Films that contain zinc: calculated surface energy and band gap

For 18 films that contain zinc, we calculated the surface energy and band gap with PBE, using the unnamed plane-wave code, and the results are collected in the table below.

```
crystal	crystal structure	film	surface energy (J/m²)	band gap (eV)
Mg2ZnCdO4(010)	Amm2	4.0 Å	2.8	0.0
ZnCd3O4(010)	C2/m	8.2 Å	1.1	0.0
ZnSnN2(100)	Pca2_1	14.8 Å	1.1	0.0
MgZn2CdO4(010)	Amm2	12.0 Å	2.2	0.0
ZrZnAgC2(100)	I-4m2	6.1 Å	0.8	0.0
K4ZnSeC(11-20)	R3m	11.1 Å	0.2	0.0
ZnPd(101)	P4/mmm	17.7 Å	1.2	0.0
Li2MgZnAg4(10-10)	R-3m	6.6 Å	0.8	0.0
MgZnO2(100)	Cmmm	7.9 Å	2.7	0.0
ZnGeP2(110)	I-42d	7.8 Å	0.7	0.7
HgZnTe2(11-20)	R3m	9.1 Å	0.1	1.0
ZnSiN2(11-20)	P3m1	7.7 Å	1.0	1.1
MnZn4Se5(11-20)	R3m	4.1 Å	0.3	1.2
ZnHgO2(11-20)	P3m1	5.1 Å	0.3	1.5
ZnHg2SeS2(11-20)	P3m1	4.2 Å	0.1	1.5
ZnSe(11-20)	wurtzite	8.1 Å	0.3	2.1
MgZnSeS(11-20)	P3m1	8.1 Å	0.3	2.6
MgZn3Se2S2(11-20)	P3m1	4.0 Å	0.3	2.9
```

As a rule, though not without exceptions, a larger band gap goes along with a lower surface energy in this set. An exception is ZnSiN2(11-20): its band gap is larger than that of K4ZnSeC(11-20) (1.1 eV against 0.0 eV), yet its surface energy is higher (1.0 J/m² against 0.2 J/m²).